# Table of Fermi velocity and lattice parameter b for crystals of space group Pmmm

This table lists the Fermi velocity and lattice parameter b of 14 crystals of space group Pmmm. All values were calculated with PBE in Quantum ESPRESSO.

| crystal | mean Fermi velocity (×10⁵ m/s) | b (Å) |
|---|---|---|
| FeNiPtRe | 2.577 | 3.8318 |
| TiCoCu2 | 3.085 | 3.9255 |
| TiAlCoCu | 3.211 | 4.0752 |
| TiVSi2 | 3.630 | 3.7682 |
| ZrHfSi2 | 4.126 | 3.9120 |
| Ta2AlCu | 3.907 | 4.0121 |
| TiTaPtRu | 4.177 | 4.0515 |
| MnNi2Pt | 2.334 | 3.6342 |
| Fe2NiPt | 4.145 | 3.6622 |
| TiNbSi2 | 4.498 | 3.7759 |
| CoCu3 | 2.940 | 3.6576 |
| TiTaSi2 | 4.988 | 3.7670 |
| ZrTiSiGe | 3.678 | 3.8531 |
| TiFeNiPt | 3.159 | 3.7360 |

The highest Fermi velocity belongs to TiTaSi2 (4.988 ×10⁵ m/s). The lowest Fermi velocity belongs to MnNi2Pt (2.334 ×10⁵ m/s). In this table, the lattice parameter b and the Fermi velocity show no clear relation. The mean Fermi velocity is 4.357 ×10⁵ m/s for the 3 crystals that contain tantalum. It is 3.398 ×10⁵ m/s for all the others.